### Crystals of four elements and their maximum atomic spin moments

The calculations cover 12 crystals of four elements. They were run with PBE in VASP 6.6.1. The table collects the resulting maximum atomic spin moments. Mean atomic mass needs no calculation of the crystal. The formula fixes it.

```
crystal	structure	max. spin moment of an atom (μB)	mean atomic mass (u)
Sc2MnSiN4	P-6m2	3.8	28.6
LiCrAsI	P3m1	3.1	65.2
Fe4CoNi4Pt	Pm	2.8	71.2
Li4MnCo3O8	P2/m	2.7	24.2
MnFe2GeB	I4/mcm	2.7	50.0
Li2Mn3NiO8	R-3m	2.6	26.1
Sc3Fe4Si2Ge2	Immm	1.8	50.9
Cr4AlGa3Co8	R-3m	1.6	57.2
Ca3Co3Sn2Pb	Imm2	1.1	82.4
LuFeB3P	Pbam	0.8	49.0
La3Co4Pt2Ge6	P4mm	0.6	98.6
Y2CrB6C4	Pbam	0.0	26.4
```

In this table, knowing the mean atomic mass of a crystal tells us little about its maximum atomic spin moment. Compare Li2Mn3NiO8 with Y2CrB6C4. The mean atomic mass is almost equal, 26.1 u against 26.4 u. The maximum atomic spin moment, however, is 2.6 μB against 0.0 μB. The 4 crystals that contain manganese have a mean maximum atomic spin moment of 3.0 μB. The others have a mean of 1.5 μB.

Not every crystal in this list is known to be makeable. Calculations of this kind do not settle that. A few exist only on paper.